For 12 crystals of four elements, we calculated the maximum atomic spin moments with r2SCAN, using GPAW. The results are collected in the table below. All structures were taken from an earlier relaxation with PBE+D3(BJ). The mean atomic mass in the table is not a calculated quantity. It follows directly from the chemical formula.

```
crystal     structure  mean atomic mass (u)  max. spin moment of an atom (μB)
TiReSeS3         P3m1                    68                               0.5
ReWSe2S2        P-6m2                    99                               0.6
ReMoSe2S2       P-6m2                    84                               0.6
ReMoSeS3         P3m1                    76                               0.6
NbVTeS3          P3m1                    61                               0.9
VMoSeS3          P3m1                    54                               0.9
TaVMo2Se8       P-6m2                    88                               1.1
Ti2VSnSe8       P-3m1                    75                               1.4
Hf2VSnSe8       P-3m1                    97                               1.5
Zr2VSnSe8       P-3m1                    82                               1.5
V2AsPS6            Cm                    40                               1.9
Cr2SiGeTe6         R3                    97                               3.0
```

The maximum atomic spin moment and the mean atomic mass do not appear to be related in any systematic way here.